Calculated values of minimum direct gaps for crystals that contain zirconium

We calculated the minimum direct gaps of 13 crystals that contain zirconium with LDA in SIESTA 5.4.2. The table reports the results. The calculations start from structures relaxed with another method, r2SCAN. The column of mean atomic masses is taken from the formulas rather than computed.

| crystal | structure | mean atomic mass (u) | minimum direct gap (eV) |
|---|---|---|---|
| ZrHfTi2O8 | P422 | 41.12 | 2.92 |
| Zr3HfO8 | Pmm2 | 48.35 | 4.09 |
| ZrHfO4 | P4/mmm | 55.62 | 3.24 |
| Zr3HfO8 | R-3m | 48.35 | 3.57 |
| ZrSnPb2O6 | Fm-3m | 72.03 | 2.43 |
| ZrTiO4 | C2/m | 33.85 | 3.34 |
| NaZr2BiO6 | R3 | 51.04 | 3.22 |
| ZrHf3O8 | P-42m | 62.89 | 4.36 |
| Sr3ZrHf2O9 | P4/mmm | 57.00 | 3.64 |
| BaZrS3 | Pnma | 64.95 | 0.58 |
| MgZrO3 | cubic perovskite | 32.71 | 1.05 |
| ZrHf2GeO8 | P-42m | 54.07 | 3.84 |
| Ca2ZrSnO6 | Fm-3m | 38.61 | 3.64 |

Of all crystals in the table, ZrHf3O8 has the largest minimum direct gap, at 4.36 eV. The smallest minimum direct gap belongs to BaZrS3, at 0.58 eV. The minimum direct gap and the mean atomic mass show no clear relation in this table.